# Calculated ionisation energy, electron affinity and surface energy for films with (010) faces

For 9 films with (010) faces, ionisation energy, electron affinity and surface energy were computed at the PBEsol level with GPAW, as listed below.

| crystal | crystal structure | film | ionisation energy (eV) | electron affinity (eV) | surface energy (J/m²) |
|---|---|---|---|---|---|
| HfTiO4(010) | Pc | 10.5 Å | 7.9 | 4.7 | 0.79 |
| TiSiO4(010) | Cmmm | 9.5 Å | 7.4 | 6.8 | 1.27 |
| YTlBr4(010) | Cmmm | 5.2 Å | 6.4 | 3.2 | 0.04 |
| Li2AgCl3(010) | Immm | 5.2 Å | 6.0 | 2.9 | 0.15 |
| Si2GeN4(010) | P2_1/m | 4.4 Å | 6.0 | 5.3 | 2.72 |
| Al2InAs2P(010) | Cm | 4.1 Å | 5.6 | 3.7 | 0.63 |
| Na2Ag3Cl5(010) | C2/m | 7.9 Å | 5.3 | 3.4 | 0.28 |
| Cd3HgTe4(010) | Cm | 11.5 Å | 5.3 | 4.1 | 0.22 |
| Cu2GeSe3(010) | Cc | 17.6 Å | 4.9 | 4.8 | 0.43 |

The electron affinity and the surface energy tend to increase together across the table. Compare TiSiO4(010) with Si2GeN4(010): electron affinity 6.8 eV and 5.3 eV, surface energy 1.27 J/m² and 2.72 J/m². Here the larger electron affinity comes with the lower surface energy. The surface energy ranges from 0.04 J/m² for YTlBr4(010) to 2.72 J/m² for Si2GeN4(010).